# Films with (11-20) faces compared by mean nearest-neighbour distance, work function, surface energy and band gap

This brief covers 9 films with (11-20) faces. For each, it gives mean nearest-neighbour distance, work function, surface energy and band gap. The values come from PBE calculations run in VASP.

\begin{tabular}{lrrrrrr}
\hline
crystal & crystal structure & film & mean nearest-neighbour distance (Å) & work function (eV) & surface energy (J/m²) & band gap (eV) \\
\hline
Mg2Sb3(11-20) & P-3m1 & 9.6 Å & 2.8700 & 4.057 & 0.350 & 0.0 \\
WN(11-20) & WC type & 8.6 Å & 2.1405 & 4.495 & 1.640 & 0.0 \\
InAgAu3(11-20) & P3m1 & 9.2 Å & 2.7885 & 4.620 & 0.619 & 0.0 \\
Pt(11-20) & hcp & 5.5 Å & 2.5483 & 5.599 & 1.781 & 0.0 \\
TaMoN2(11-20) & P6\_3/mmc & 5.8 Å & 2.0662 & 3.876 & 2.401 & 0.0 \\
SiC(11-20) & P3m1 & 4.6 Å & 1.6872 & 4.839 & 2.466 & 0.0 \\
NaCoO2(11-20) & R-3m & 5.9 Å & 1.9814 & 3.395 & 1.489 & 0.0 \\
MnFeSe2(11-20) & P-3m1 & 3.8 Å & 2.5136 & 5.176 & 0.250 & 0.0 \\
TaSiC2(11-20) & P3m1 & 4.8 Å & 1.8949 & 4.233 & 1.883 & 0.0 \\
\hline
\end{tabular}

The trend is negative. A larger mean nearest-neighbour distance usually comes with a lower surface energy. Compare InAgAu3(11-20) with MnFeSe2(11-20). The mean nearest-neighbour distance of InAgAu3(11-20) is larger, at 2.7885 Å against 2.5136 Å. The surface energy of InAgAu3(11-20) is higher, at 0.619 J/m² against 0.250 J/m². This breaks the trend. Compare Pt(11-20) and MnFeSe2(11-20). Their mean nearest-neighbour distances are 2.5483 Å and 2.5136 Å, nearly equal. Their surface energies are 1.781 J/m² and 0.250 J/m², clearly apart. For surface energy, SiC(11-20) leads with 2.466 J/m². MnFeSe2(11-20) comes last with 0.250 J/m².